Band gap and density were calculated for 17 crystals of space group C2 with PBE in Quantum ESPRESSO 7.5 and are collected below.

| crystal | band gap (eV) | density (g/cm³) |
|---|---|---|
| ScInN2 | 1.7 | 6.338 |
| TiMoN | 0.0 | 7.176 |
| AlGa2P3O12 | 4.7 | 3.069 |
| Al8Ag2PtRu | 0.0 | 6.006 |
| SiGe3S8 | 1.6 | 2.816 |
| GePb2O6 | 0.3 | 7.753 |
| Ti2SiO6 | 3.6 | 2.263 |
| TiNbSi2Ge2 | 0.0 | 6.168 |
| Li2HfMoO6 | 2.7 | 5.036 |
| ZrSiGe2O8 | 4.4 | 3.020 |
| LiScAs2O7 | 3.4 | 3.634 |
| Li4VAsO6 | 0.9 | 3.778 |
| Nb4AsP3 | 0.0 | 6.819 |
| HfSi2O6 | 5.1 | 3.796 |
| In4Ag3AuI4N4 | 0.0 | 6.385 |
| Na2AlGaSi4O12 | 4.6 | 3.477 |
| YAlSi2O7 | 4.8 | 3.812 |

Of all entries, GePb2O6 has the highest density and Ti2SiO6 the lowest (7.753 g/cm³ and 2.263 g/cm³). In most rows a larger band gap goes with a lower density. YAlSi2O7 vs SiGe3S8: the band gap of YAlSi2O7 is larger (4.8 eV vs 1.6 eV), its density higher (3.812 g/cm³ vs 2.816 g/cm³). Contrary to the trend. One more deviation concerns HfSi2O6 and Ti2SiO6. Of the two, HfSi2O6 has the larger band gap, 5.1 eV to 3.6 eV. Its density (3.796 g/cm³) is nevertheless higher than that of Ti2SiO6 (2.263 g/cm³). The 3 crystals that contain nitrogen average 6.633 g/cm³ in density. The others average 4.389 g/cm³.